## Data on mean nearest-neighbour distance, band gap and in-plane Young's modulus for single layers that contain silicon

Using tblite 0.8.0 with GFN1-xTB, we calculated the mean nearest-neighbour distance, band gap and in-plane Young's modulus of 6 single layers that contain silicon, and the results are collected in the table.

| crystal | mean nearest-neighbour distance (Å) | band gap (eV) | in-plane Young's modulus (N/m) |
|---|---|---|---|
| Si | 2.2956 | 0.0 | 57 |
| Si7C | 2.0740 | 0.0 | 58 |
| SiGe3C4 | 1.8572 | 2.5 | 118 |
| GeSiC2 | 1.8432 | 2.5 | 119 |
| Si3GeC4 | 1.8397 | 2.7 | 122 |
| SiC | 1.8358 | 3.3 | 124 |

Splitting the table, the 3 crystals that contain germanium average 2.6 eV in band gap, while the others average 1.1 eV. Across the table, band gap mostly falls as mean nearest-neighbour distance increases, so a larger mean nearest-neighbour distance tends to mean a smaller band gap.